## A table of change in volume per atom, distance to the site's neighbours and maximum gap near the Fermi level for point defects in crystals that contain silver

Using r2SCAN in the unnamed code, we calculated the change in volume per atom, distance to the site's neighbours and maximum gap near the Fermi level of 16 point defects in crystals that contain silver, and the results are listed below.

```
crystal        crystal structure                      defect  change in volume (%)  mean distance to neighbours (Å)  max. gap near the Fermi level (eV)
NaLiAg2Cl4                  Pmm2  Cd-doped, cell of 32 atoms                 2.748                           2.8771                               1.800
Cu2AgPS4                  Pmn2_1  Au-doped, cell of 32 atoms                 2.109                           2.6315                               1.619
AgGaS2                     I-42d                    6.25% In                 0.852                           2.4616                               1.507
AlAgO2                    Pna2_1  Pb-doped, cell of 32 atoms                 4.406                           2.1490                               1.310
ZnAg2I4                   Pmn2_1  Ga-doped, cell of 28 atoms                 0.924                           2.8160                               1.079
VAg3O4                      C2/c  Cl-doped, cell of 32 atoms                 4.137                           2.2673                               0.933
Ag2GeS3                   Cmc2_1  In-doped, cell of 36 atoms                 1.061                           2.4722                               0.901
InAgO2                      R-3m  Al-doped, cell of 28 atoms                -4.028                           1.9525                               0.877
AlAgSnTe4                    I-4  Zn-doped, cell of 35 atoms                -1.103                           2.6574                               0.836
In5AgSe4S4                 P-42m  Zn-doped, cell of 28 atoms                -2.195                           2.4163                               0.739
Ga2Ag2Te3S                    C2  Sb-doped, cell of 32 atoms                -0.117                           2.6903                               0.483
ZnAg2SnS4                 Pmn2_1  Br-doped, cell of 32 atoms                 2.433                           2.8100                               0.459
In3AgP2Te2                 P-4m2  Si-doped, cell of 32 atoms                 0.210                           2.5670                               0.389
GaCd2AgTe4                 I-42m  Pb-doped, cell of 32 atoms                 2.507                           2.9882                               0.314
Ag2HgGeTe3S                   Cm  Cl-doped, cell of 32 atoms                 2.790                           2.7169                               0.262
CdAg2GeTe2Se2                 C2  Cu-doped, cell of 32 atoms                -1.587                           2.5059                               0.233
```

In this table, distance to the site's neighbours and change in volume per atom show no clear relation to each other. Splitting the table, the 3 entries that contain oxygen come out at a mean distance to the site's neighbours of 2.1229 Å, compared with 2.6623 Å for the remainder. For distance to the site's neighbours, the extremes are Pb-doped GaCd2AgTe4 (2.9882 Å), with the largest value, and Al-doped InAgO2 (1.9525 Å), with the smallest value.